Crystals of space group Cm: density, band gap and formation energy

We calculated the density, band gap and formation energy of 10 crystals of space group Cm with PBE, using VASP. The table collects the results.

| crystal | density (g/cm³) | band gap (eV) | formation energy (eV/atom) |
|---|---|---|---|
| SiO2 | 1.72 | 5.51 | -2.800 |
| CdSn2O3 | 5.89 | 0.90 | -1.186 |
| Ta2Nb3N5 | 10.79 | 0.00 | -1.168 |
| B2SbN3 | 3.38 | 0.65 | -0.370 |
| Al3InBP5 | 3.04 | 0.88 | -0.368 |
| Pd2GeBi | 10.55 | 0.00 | -0.236 |
| Hg6Se5S | 7.48 | 0.00 | -0.187 |
| Si9Sn | 2.84 | 0.36 | 0.053 |
| SiGeSn | 4.61 | 0.00 | 0.076 |
| Al8Si2GeC3 | 2.81 | 0.00 | 0.131 |

Crystals with a larger band gap mostly have a lower formation energy. Compare Si9Sn and Ta2Nb3N5. The band gap of Si9Sn is larger, 0.36 eV against 0.00 eV, but its formation energy is higher: 0.053 eV/atom against -1.168 eV/atom.